The table below gives calculated bulk moduli for 9 crystals of three elements, obtained with revPBE as implemented in the unnamed code. The mean atomic mass is not a calculated result. It follows directly from the chemical formula.

| crystal | structure | bulk modulus (GPa) | mean atomic mass (u) |
|---|---|---|---|
| CuInS2 | chalcopyrite | 58 | 60.62 |
| CsSnI3 | cubic perovskite | 13 | 126.46 |
| TlCdF3 | cubic perovskite | 48 | 74.76 |
| BaZrO3 | cubic perovskite | 141 | 55.31 |
| LiInTe2 | chalcopyrite | 21 | 94.24 |
| MgAl2O4 | spinel | 173 | 20.32 |
| CdAl2O4 | spinel | 165 | 32.91 |
| LaAlO3 | cubic perovskite | 182 | 42.78 |
| HgCr2O4 | spinel | 147 | 52.65 |

As a rule, though not without exception, a higher bulk modulus is accompanied by a lower mean atomic mass in this set. LaAlO3 and MgAl2O4 go against this tendency. The bulk modulus of LaAlO3 is higher (182 GPa compared with 173 GPa), but its mean atomic mass, at 42.78 u, is higher than the 20.32 u of MgAl2O4. Averaged over the 5 entries that contain oxygen, the bulk modulus is 162 GPa, compared with 35 GPa for the rest.